For 15 crystals of space group Pmmm that contain platinum, we calculated the volume per atom and density with MACE-MPA-0, using MACE 0.3.16, and gathered the results in the table. The mean atomic mass is simply worked out from the formula, not calculated like the other properties. Not all of these crystals are necessarily real. Calculations of this kind do not show which ones can be made, and a few exist only on paper.

```
crystal        volume per atom (Å³)  density (g/cm³)  mean atomic mass (u)
Fe3Ni5Pt3Ir                  12.920            13.26                103.20
FeNiPdPt                     13.702            12.61                104.01
Al2NiPt                      13.265             9.63                 76.93
MnFeNiPt                     13.113            11.54                 91.14
CoNi2Pt                      12.310            12.52                 92.85
Lu2CoPtC2                    15.230            11.41                104.66
PtRhO4                       11.142             8.99                 60.33
PtIrO4                       11.200            11.15                 75.22
NiPdPt2                      14.522            15.87                138.82
NiCu8Pt3                     12.880            12.38                 96.03
Fe2CoNi2Pd2Pt                13.130            11.00                 86.99
Ni3Pd2Pt3                    13.934            14.51                121.77
Fe2CoPt                      12.932            11.74                 91.43
FeNiPt2                      13.741            15.25                126.17
Zn2NiPt                      13.470            11.85                 96.13
```

No crystal in the table exceeds the volume per atom of Lu2CoPtC2, at 15.230 Å³, and none falls below that of PtRhO4, at 11.142 Å³. Crystals with a higher mean atomic mass tend to have a larger volume per atom as well, though not in every case. The trend does not hold for NiCu8Pt3 and Al2NiPt. With 96.03 u against 76.93 u, NiCu8Pt3 is the one whose mean atomic mass is higher, but its volume per atom is smaller (12.880 Å³ against 13.265 Å³).